Calculated Fermi velocity and density of states near the Fermi level for crystals of four elements

This table contains 9 crystals of four elements with their Fermi velocity and density of states near the Fermi level, calculated with revTPSS in VASP. Input structures: relaxed with r2SCAN. Mean atomic masses are obtained from the formulas and are independent of the calculations.

| crystal | mean Fermi velocity (×10⁵ m/s) | DOS within 0.2 eV of the Fermi level (states/eV per atom) | mean atomic mass (u) |
|---|---|---|---|
| WMoSiC (Pmm2) | 3.9 | 0.464 | 80.0 |
| NbAlSiC (R3m) | 5.9 | 0.279 | 40.0 |
| TaNbSiC (R3m) | 5.0 | 0.654 | 78.5 |
| CoCuAgIr (P3m1) | 3.7 | 0.835 | 105.6 |
| AlGaBiN (Pmm2) | 7.5 | 0.346 | 79.9 |
| ZrMoSiC (R3m) | 3.0 | 0.351 | 56.8 |
| LuYZrTa (Pmm2) | 2.4 | 1.047 | 134.0 |
| TaMoSiC (R3m) | 3.8 | 0.786 | 79.2 |
| CuGeAsSe (R3m) | 4.2 | 0.158 | 72.5 |

Density of states near the Fermi level: maximum 1.047 states/eV per atom for LuYZrTa, minimum 0.158 states/eV per atom for CuGeAsSe. A higher mean atomic mass mostly goes with a higher density of states near the Fermi level. WMoSiC and TaMoSiC do not follow this tendency. The mean atomic mass of WMoSiC is higher (80.0 u vs. 79.2 u), yet its density of states near the Fermi level is lower than that of TaMoSiC (0.464 states/eV per atom vs. 0.786 states/eV per atom). A further exception is AlGaBiN, which has the higher mean atomic mass (79.9 u against 78.5 u for TaNbSiC), yet its density of states near the Fermi level is lower than that of TaNbSiC (0.346 states/eV per atom against 0.654 states/eV per atom). The 3 crystals that contain tantalum have a mean density of states near the Fermi level of 0.829 states/eV per atom. For the others, the mean is 0.405 states/eV per atom.